**Zinc vacancies: maximum atomic spin moment and outward shift of the neighbours**

Using VASP 6.6.1 with PBE, we computed the maximum atomic spin moment and outward shift of the neighbours of 14 zinc vacancies. The results are listed in the table.

| crystal | crystal structure | defect | max. spin moment of an atom (μB) | mean outward shift of neighbours (Å) |
|---|---|---|---|---|
| Zn2Ni3O8 | P6_3mc | Zn vacancy (4-fold site), cell of 25 atoms | 0.266 | 0.019 |
| ZnCr2Se4 | spinel | Zn vacancy, cell of 27 atoms | 2.925 | -0.045 |
| MgZnO2 | P3m1 | Zn vacancy (site 2 of 3), cell of 35 atoms | 0.329 | 0.265 |
| ZnSiO3 | R32 | Zn vacancy, cell of 39 atoms | 0.193 | 0.061 |
| ZnSnN2 | R3m | Zn vacancy, cell of 27 atoms | 0.320 | 0.190 |
| MgZn5O6 | Cm | Zn vacancy (site 5 of 5), cell of 35 atoms | 0.250 | 0.231 |
| MgZn3O4 | P-43m | Zn vacancy, cell of 31 atoms | 0.243 | 0.224 |
| Zn2CdTe3 | P3m1 | Zn vacancy (site 2 of 2), cell of 23 atoms | 0.000 | -0.126 |
| Mg2ZnCdO4 | Cm | Zn vacancy (site 1 of 2), cell of 31 atoms | 0.419 | 0.230 |
| ZnO | rock salt | Zn vacancy, cell of 31 atoms | 0.116 | 0.160 |
| Mg3Zn2O5 | R-3m | Zn vacancy, cell of 39 atoms | 0.177 | 0.089 |
| MnZn3 | P4/mmm | Zn vacancy (site 2 of 2), cell of 31 atoms | 3.056 | -0.039 |
| Mn2ZnSe4 | spinel | Zn vacancy, cell of 27 atoms | 3.706 | -0.002 |
| HfZn2O4 | spinel | Zn vacancy, cell of 27 atoms | 0.147 | 0.201 |

Across the table, the outward shift of the neighbours did not follow the maximum atomic spin moment in any clear way. The mean maximum atomic spin moment was 0.238 μB for the 9 crystals that contain oxygen and 2.001 μB for the remaining ones.